Here we look at 8 crystals that contain indium. Their density and minimum optical phonon frequency were calculated with MACE-MPA-0 in MACE 0.3.16 and are given in the table.

| crystal | structure | density (g/cm³) | min. optical phonon at Γ (cm⁻¹) |
|---|---|---|---|
| YSc4InN6 | P4mm | 5.21 | 98.3 |
| Ga3In2As5 | C2 | 5.18 | 67.0 |
| NbInPb2O6 | Amm2 | 7.86 | 44.8 |
| In3Sb2As | I-4m2 | 5.41 | 43.7 |
| AlInSe3 | C2/m | 4.98 | -41.9 |
| Sc3Al2InN6 | C2/m | 4.92 | -219.1 |
| CaZrIn2O6 | R32 | 5.62 | -279.7 |
| ZnIn2GeO6 | P4/mmm | 6.78 | -289.6 |

We see no clear link between the density and the minimum optical phonon frequency among these crystals. AlInSe3 and Sc3Al2InN6 have nearly the same density (4.98 g/cm³ and 4.92 g/cm³) but clearly different minimum optical phonon frequencies: -41.9 cm⁻¹ and -219.1 cm⁻¹. Taking only the 3 crystals that contain oxygen, we get a mean density of 6.75 g/cm³. The other crystals give 5.14 g/cm³.

Negative values in the phonon table should be read as imaginary frequencies, and any imaginary frequency tells us the structure is not stable in the form given here.